Calculated surface energy and mean nearest-neighbour distance of films with (100) faces that contain arsenic

For 18 films with (100) faces that contain arsenic, the surface energy and mean nearest-neighbour distance were calculated in UPET 0.3.1 at the PET-MAD-S 1.6 level and are listed in the table.

| crystal | crystal structure | film | surface energy (J/m²) | mean nearest-neighbour distance (Å) |
|---|---|---|---|---|
| Ga5Sb4As(100) | I-4m2 | 4.3 Å | 0.48 | 2.56 |
| Ga3SbAs2(100) | Imm2 | 4.1 Å | 0.51 | 2.45 |
| In5SbAs2P2(100) | I-4m2 | 8.6 Å | 0.57 | 2.59 |
| In5As4P(100) | I-4m2 | 8.6 Å | 0.59 | 2.60 |
| Al2InAs3(100) | I-4m2 | 4.1 Å | 0.60 | 2.43 |
| Ga5Sb2As2P(100) | Imm2 | 8.3 Å | 0.61 | 2.45 |
| Al2Ga3As5(100) | Imm2 | 4.1 Å | 0.61 | 2.40 |
| Ga3Sb2As(100) | Imm2 | 6.4 Å | 0.61 | 2.51 |
| Ga3In2As5(100) | I-4m2 | 6.2 Å | 0.67 | 2.50 |
| Al2SbAs(100) | P-4m2 | 10.6 Å | 0.71 | 2.53 |
| AlGa2As3(100) | I-4m2 | 6.1 Å | 0.78 | 2.44 |
| BaCu2As2(100) | I4/mmm | 4.2 Å | 0.82 | 2.53 |
| GaIn4As5(100) | I-4 | 9.5 Å | 0.90 | 2.61 |
| NaFeAs(100) | P4/nmm | 5.8 Å | 1.11 | 2.48 |
| NbAs2(100) | C2/m | 8.2 Å | 1.46 | 2.63 |
| NiRhAs(100) | P4/nmm | 8.9 Å | 1.58 | 2.35 |
| NbSiAs(100) | P4/nmm | 6.9 Å | 2.00 | 2.57 |
| Ta2AsP(100) | Imm2 | 5.0 Å | 2.61 | 2.47 |

The mean nearest-neighbour distance varies without a clear pattern when the crystals are ordered by surface energy.